Effective electron mass and band gap of crystals that contain lead

The table below covers 9 crystals that contain lead. The effective electron mass and band gap in it were calculated with AM05, using SIESTA 5.4.2. The structures weren't relaxed again. They had been relaxed with PBE before. Keep in mind that the mean atomic mass comes from the formula, not from the calculations.

```
crystal             electron mass (mₑ)  mean atomic mass (u)  band gap (eV)
ZrSnPb2O6 (P4/mmm)               0.313                 72.03          2.060
LiPb2IO6 (Fm-3m)                 0.819                 64.42          2.044
SnPb2O4 (P4_2/mbc)               0.315                 85.30          1.935
ZrTiPb2O6 (P4/mmm)               0.753                 64.95          1.659
Si5PbN8 (Pm)                     0.623                 32.83          1.621
TiAl2PbO6 (I-42m)                1.457                 40.50          0.999
Cs2GePbI6 (P4/mmm)               0.167                130.71          0.846
ZnCdSnPb2Se5 (Cm)                0.182                110.58          0.466
ZnCdSn2PbSe5 (Cm)                0.164                101.73          0.309
```

The effective electron mass spans from 0.164 mₑ for ZnCdSn2PbSe5 up to 1.457 mₑ for TiAl2PbO6. A crystal with a larger effective electron mass here usually has a lower mean atomic mass, though it isn't a strict rule. Against the trend, LiPb2IO6 has a larger effective electron mass than Si5PbN8, 0.819 mₑ against 0.623 mₑ, and a mean atomic mass that is higher, 64.42 u against 32.83 u. The 4 crystals that contain tin have a mean effective electron mass of 0.243 mₑ, and the rest have one of 0.764 mₑ.